Mean nearest-neighbour distances for a set of crystals of space group Ama2

The mean nearest-neighbour distances in this table were calculated for 15 crystals of space group Ama2 with SevenNet-l3i5. The calculations were run in SevenNet. The mean atomic mass follows from the formula, so it is not a calculated result.

```
crystal	mean nearest-neighbour distance (Å)	mean atomic mass (u)
WMo	2.591	139.90
AuPd2Sn	2.813	132.13
CdCu2GeTe4	2.642	102.82
CdCu2SiTe4	2.618	97.25
Ag2HgSnS4	2.490	82.91
GaCuHg2S4	2.386	82.84
AlGaAg2Se4	2.455	78.54
TaNbN2	2.231	75.47
CdAg2SnS4	2.485	71.89
Mn2FeSn	2.503	71.11
HfVN2	2.151	64.36
MgAg2SnS4	2.468	60.87
ZnSiAs2	2.388	60.83
Ga2PbO4	1.924	58.66
Al2PbO4	1.850	46.45
```

The mean nearest-neighbour distance and the mean atomic mass tend to rise together: a larger mean nearest-neighbour distance usually comes with a higher mean atomic mass. Not every pair follows the pattern. For Mn2FeSn and GaCuHg2S4, the mean nearest-neighbour distances are 2.503 Å and 2.386 Å, so Mn2FeSn has the larger mean nearest-neighbour distance, yet the mean atomic masses are 71.11 u and 82.84 u, and the mean atomic mass of Mn2FeSn is the lower one. WMo and CdCu2SiTe4 differ little in mean nearest-neighbour distance (2.591 Å and 2.618 Å) but clearly in mean atomic mass (139.90 u and 97.25 u). The mean nearest-neighbour distance is largest for AuPd2Sn and smallest for Al2PbO4, with values of 2.813 Å and 1.850 Å.